The following table gives the minimum direct gap, density, formation energy and volume per atom for 11 crystals of space group R-3. Every entry is the result of a PBEsol calculation performed with VASP 6.6.1.

| crystal | minimum direct gap (eV) | density (g/cm³) | formation energy (eV/atom) | volume per atom (Å³) |
|---|---|---|---|---|
| Ba2Zr2Hf3O12 | 4.411 | 7.492 | -3.45 | 13.82 |
| LuInO3 | 2.684 | 8.522 | -2.61 | 13.16 |
| Ba2Zr2Ge3O12 | 3.350 | 6.258 | -2.53 | 12.11 |
| Li8ZrO6 | 5.190 | 3.040 | -2.28 | 8.84 |
| Mg6TeSO12 | 2.977 | 3.987 | -2.17 | 10.36 |
| Na2MgC2O6 | 4.519 | 2.749 | -1.96 | 10.45 |
| HfAg2MoO6 | 0.990 | 8.144 | -1.86 | 11.95 |
| VCuO3 | 0.693 | 5.543 | -1.81 | 9.74 |
| Li8PbO6 | 2.680 | 4.305 | -1.77 | 9.22 |
| MgTiSe3 | 0.559 | 4.739 | -1.09 | 21.66 |
| LiBiCl6 | 0.727 | 3.625 | -0.84 | 24.54 |

There is a tendency, though not a strict one, for the formation energy to decrease as the minimum direct gap increases. A counterexample: Na2MgC2O6 (minimum direct gap 4.519 eV, formation energy -1.96 eV/atom) and LuInO3 (minimum direct gap 2.684 eV, formation energy -2.61 eV/atom). The minimum direct gap of Na2MgC2O6 is larger, yet its formation energy is higher. Li8ZrO6 and Ba2Zr2Hf3O12 also run against the tendency: the minimum direct gap is 5.190 eV for Li8ZrO6 and 4.411 eV for Ba2Zr2Hf3O12, yet the formation energy is -2.28 eV/atom for Li8ZrO6 and -3.45 eV/atom for Ba2Zr2Hf3O12, so the formation energy of Li8ZrO6 is higher. The minimum direct gap ranges from 0.559 eV for MgTiSe3 to 5.190 eV for Li8ZrO6.